For 10 carbon interstitials, I calculated the maximum shift of a host atom, defect formation energy and density of states near the Fermi level with r2SCAN in VASP 6.6.1. The results are in the table below.

| crystal | crystal structure | defect | max. shift of a host atom (Å) | defect formation energy (eV) | DOS within 0.4 eV of the Fermi level (states/eV per atom) |
|---|---|---|---|---|---|
| HfTa2Nb3N6 | Amm2 | C interstitial, cell of 25 atoms | 1.411 | 4.6 | 0.2 |
| ZrN | NiAs type | C interstitial, cell of 37 atoms | 0.750 | 4.4 | 0.3 |
| ZrHfN2 | R-3m | C interstitial, cell of 29 atoms | 1.422 | 4.1 | 0.3 |
| TaW3Si8 | P4/mmm | C interstitial, cell of 25 atoms | 0.244 | 4.0 | 0.2 |
| WN | WC type | C interstitial, cell of 37 atoms | 0.675 | 2.6 | 0.4 |
| CaSi2 | R-3m | C interstitial, cell of 25 atoms | 0.643 | 2.3 | 0.1 |
| Nb3Ir | Pm-3n | C interstitial, cell of 33 atoms | 0.383 | 1.9 | 0.7 |
| TiSi | Pnma | C interstitial, cell of 33 atoms | 0.175 | 1.7 | 0.4 |
| AlRu | CsCl type | C interstitial, cell of 33 atoms | 0.429 | 1.2 | 0.5 |
| SrCa3 | Cu3Au type | C interstitial, cell of 33 atoms | 0.285 | 0.4 | 1.1 |

The maximum shift of a host atom ranges from 0.175 Å for the C interstitial in TiSi to 1.422 Å for the C interstitial in ZrHfN2. There is a general tendency for the defect formation energy to be higher where the maximum shift of a host atom is larger. For the C interstitial in AlRu and the C interstitial in TaW3Si8 the tendency is reversed. The maximum shift of a host atom is 0.429 Å for the C interstitial in AlRu and 0.244 Å for the C interstitial in TaW3Si8, while the defect formation energy is 1.2 eV and 4.0 eV, so that the defect formation energy of the C interstitial in AlRu is lower despite its larger maximum shift of a host atom. Averaged over the 4 crystals that contain nitrogen, the maximum shift of a host atom is 1.065 Å. For the remaining crystals it is 0.360 Å. The defects in question are neutral. In computing their energies, atoms are taken to be exchanged with the pure elements.